## Crystals of space group R3c that contain oxygen: formation energy, lattice parameter c, density and band gap

8 crystals of space group R3c that contain oxygen were calculated with WC in SIESTA 5.4.2. The table gives their formation energy, lattice parameter c, density and band gap.

| crystal | formation energy (eV/atom) | c (Å) | density (g/cm³) | band gap (eV) |
|---|---|---|---|---|
| Ag3PO3 | -0.832 | 10.1232 | 7.19 | 1.307 |
| Ag3AsO3 | -0.515 | 10.5150 | 7.61 | 1.906 |
| BiFeO3 | -1.438 | 13.5996 | 8.57 | 0.924 |
| MnRuO3 | -1.365 | 14.1472 | 6.77 | 0.000 |
| AlBiO3 | -2.316 | 13.1668 | 8.59 | 2.526 |
| AlGaO3 | -2.542 | 13.1859 | 5.22 | 3.652 |
| LiTaO3 | -2.935 | 13.7355 | 7.43 | 3.702 |
| RuBiO3 | -1.145 | 12.4650 | 9.97 | 0.000 |

MnRuO3 has the largest lattice parameter c in the table, 14.1472 Å, and Ag3PO3 the smallest, 10.1232 Å. As a rule, the entries with larger lattice parameters c show lower formation energies.

The trend breaks for MnRuO3 and AlGaO3. Although the lattice parameter c of MnRuO3 is larger, at 14.1472 Å against 13.1859 Å, its formation energy of -1.365 eV/atom is higher than the -2.542 eV/atom of AlGaO3. The lattice parameter c barely differs between BiFeO3 (13.5996 Å) and LiTaO3 (13.7355 Å). The formation energy does: -1.438 eV/atom against -2.935 eV/atom.